The table below covers 9 crystals of space group Fm-3m. Its columns give the volume per atom, Poisson's ratio and bulk modulus. None of these values was measured. They come from r2SCAN calculations in GPAW.

| crystal | volume per atom (Å³) | Poisson's ratio | bulk modulus (GPa) |
|---|---|---|---|
| LiPd7 | 14.71 | 0.36 | 161.73 |
| Li6MnCl8 | 18.25 | 0.23 | 31.21 |
| TaFe3 | 13.07 | 0.33 | 173.35 |
| LiAg7 | 17.02 | 0.34 | 91.70 |
| K3Bi | 39.27 | 0.26 | 14.01 |
| Rb2PbCl6 | 29.98 | 0.28 | 14.84 |
| NbAg3 | 17.28 | 0.39 | 140.79 |
| Ta3Fe | 15.98 | 0.36 | 216.33 |
| Rh7W | 14.10 | 0.26 | 287.76 |

Compare the volume per atom with the bulk modulus. On the whole, a larger volume per atom comes with a lower bulk modulus. Compare NbAg3 with LiAg7. The volume per atom is 17.28 Å³ for NbAg3 and 17.02 Å³ for LiAg7. By the tendency, you would expect the opposite of what we find: the bulk modulus of NbAg3 is higher, 140.79 GPa against 91.70 GPa. The highest bulk modulus belongs to Rh7W (287.76 GPa). The lowest bulk modulus belongs to K3Bi (14.01 GPa).